Below are 15 crystals of space group R-3m that contain nitrogen with their densities of states near the Fermi level. We computed them with LDA, using VASP 6.6.1. The relaxed structures come from PBEsol. The column with mean atomic mass needs no calculation. The formula fixes it.

```
crystal     mean atomic mass (u)  DOS within 0.2 eV of the Fermi level (states/eV per atom)
Zr5C2N3                     52.2                                                      0.250
Ca2N                        31.4                                                      0.300
Sr2N                        63.1                                                      0.326
Zr3TiN4                     47.2                                                      0.329
Zr2HfTi2N5                  52.7                                                      0.373
ZrTi4N5                     35.3                                                      0.403
ZrNb4N5                     53.3                                                      0.432
ZrWN2                       75.8                                                      0.454
TiNb3N4                     47.8                                                      0.475
TaCrN2                      65.2                                                      0.481
TiCrN2                      32.0                                                      0.483
TiWN2                       64.9                                                      0.525
Nb3VN4                      48.2                                                      0.596
Ba2N                        96.2                                                      0.683
ZrV4N5                      36.5                                                      0.705
```

Sorted by density of states near the Fermi level, the crystals show no clear pattern in mean atomic mass. TaCrN2 and TiCrN2 have nearly the same density of states near the Fermi level (0.481 states/eV per atom and 0.483 states/eV per atom). Their mean atomic mass differs clearly: 65.2 u against 32.0 u. Going down the group gives a steady rise in density of states near the Fermi level: Ca2N 0.300 states/eV per atom, Sr2N 0.326 states/eV per atom, Ba2N 0.683 states/eV per atom.